# Crystals of space group R3 that contain selenium, band gap and lattice parameter a

I ran optB88-vdW calculations in SIESTA 5.4.2 for 10 crystals of space group R3 that contain selenium, and the table collects their band gap and lattice parameter a. The mean atomic mass is not a calculated result. It follows from the formula.

| crystal | band gap (eV) | mean atomic mass (u) | a (Å) |
|---|---|---|---|
| Mg6Se5S | 2.8 | 48 | 7.3279 |
| Ni2P2Se3S3 | 0.5 | 51 | 6.0783 |
| Zn6Se5S | 1.3 | 68 | 6.9946 |
| Cd2AsPSe6 | 0.8 | 80 | 6.6400 |
| LuAlGa2Se6 | 0.3 | 82 | 6.7393 |
| Ni2Bi2Se3S3 | 0.0 | 87 | 6.4621 |
| Cd6Se5S | 0.6 | 92 | 7.5249 |
| Pd4Bi4TeSe3 | 0.0 | 136 | 9.4631 |
| Hg6Se5S | 0.0 | 136 | 7.6197 |
| Pd4Bi4Te3Se | 0.0 | 144 | 9.5669 |

Lattice parameter a ranges from 6.0783 Å for Ni2P2Se3S3 up to 9.5669 Å for Pd4Bi4Te3Se. Sorting by lattice parameter a puts the crystals roughly, but not exactly, in order of rising mean atomic mass. One case against the trend: for Mg6Se5S the lattice parameter a is 7.3279 Å and the mean atomic mass is 48 u, for Ni2Bi2Se3S3 the lattice parameter a is 6.4621 Å and the mean atomic mass is 87 u. The larger lattice parameter a here comes with the lower mean atomic mass. The 3 crystals that contain bismuth have a mean lattice parameter a of 8.4974 Å. The others average 6.9892 Å. Cd6Se5S and Hg6Se5S have nearly the same lattice parameter a (7.5249 Å and 7.6197 Å), but clearly different mean atomic masses (92 u and 136 u).